Films that contain gold: surface energy and mean nearest-neighbour distance

I calculated the surface energy and mean nearest-neighbour distance of 11 films that contain gold with MACE-MPA-0, using MACE, and collected the results in the table below.

```
crystal            crystal structure   film  surface energy (J/m²)  mean nearest-neighbour distance (Å)
InAgAu3(11-20)                  P3m1  9.2 Å                    0.6                                2.792
CoAuGe2(100)                  Pmn2_1  7.3 Å                    0.5                                2.409
Li3Au(110)                     Fm-3m  8.8 Å                    0.5                                2.693
Li2AlAuAs2(11-20)                R3m  6.4 Å                    0.3                                2.499
In4CoAu(11-20)                  R-3m  4.5 Å                    0.7                                2.678
AuPt(11-20)                  WC type  7.0 Å                    1.4                                2.696
Sr2Au2AsP(11-20)               P-6m2  8.8 Å                    0.8                                2.719
CuAu3Sn4(100)                   C2/m  5.5 Å                    0.7                                2.719
In2Ni3Au(100)                   I4mm  7.8 Å                    1.1                                2.518
Ti2CoAuGe2(100)               Pmn2_1  7.6 Å                    1.5                                2.434
AuPdSn8(010)                    C222  5.9 Å                    0.3                                2.822
```

The mean nearest-neighbour distance and the surface energy do not follow each other in any clear way here. With mean nearest-neighbour distance values of 2.693 Å and 2.696 Å, Li3Au(110) and AuPt(11-20) are almost alike in this respect. Their surface energy values, 0.5 J/m² and 1.4 J/m², are not.